Crystals of two elements: calculated maximum atomic spin moment and density of states near the Fermi level

For 19 crystals of two elements, the maximum atomic spin moment and density of states near the Fermi level given below were obtained from r2SCAN+rVV10 calculations performed with VASP. These calculations were performed on structures relaxed earlier with PBEsol.

```
crystal    structure  max. spin moment of an atom (μB)  DOS within 0.2 eV of the Fermi level (states/eV per atom)
GdP        rock salt                              6.79                                                        0.1
Fe5Co3         Im-3m                              2.85                                                        0.2
FeCo       CsCl type                              2.99                                                        0.4
CrCu5           Cmmm                              3.58                                                        0.4
CrSb       NiAs type                              3.21                                                        0.4
MnNi3     Cu3Au type                              3.55                                                        0.5
FeCo3     Cu3Au type                              2.81                                                        0.6
CoW5            Cmmm                              1.82                                                        0.6
TiCo       CsCl type                              1.30                                                        0.6
Co3Si2         P-6m2                              1.06                                                        0.6
LaNi5         P6/mmm                              0.43                                                        0.7
FeCo            R-3m                              2.73                                                        0.7
AlFe3          Fm-3m                              2.50                                                        0.9
Fe2Ni3          R-3m                              2.75                                                        0.9
Ni2Rh      CdI2 type                              0.87                                                        1.0
Co5Ir3          Cmm2                              2.02                                                        1.1
Ni2Pt           Immm                              0.84                                                        1.1
NbFe2    cubic Laves                              2.17                                                        1.1
Ni3Pd     Cu3Au type                              0.79                                                        1.2
```

Crystals with a larger maximum atomic spin moment tend to have a lower density of states near the Fermi level. Not all crystals follow this pattern. The maximum atomic spin moment is larger for Co5Ir3 (2.02 μB) than for LaNi5 (0.43 μB), whereas the density of states near the Fermi level of Co5Ir3 (1.1 states/eV per atom) is higher than that of LaNi5 (0.7 states/eV per atom). The maximum atomic spin moment ranges from 0.43 μB for LaNi5 to 6.79 μB for GdP.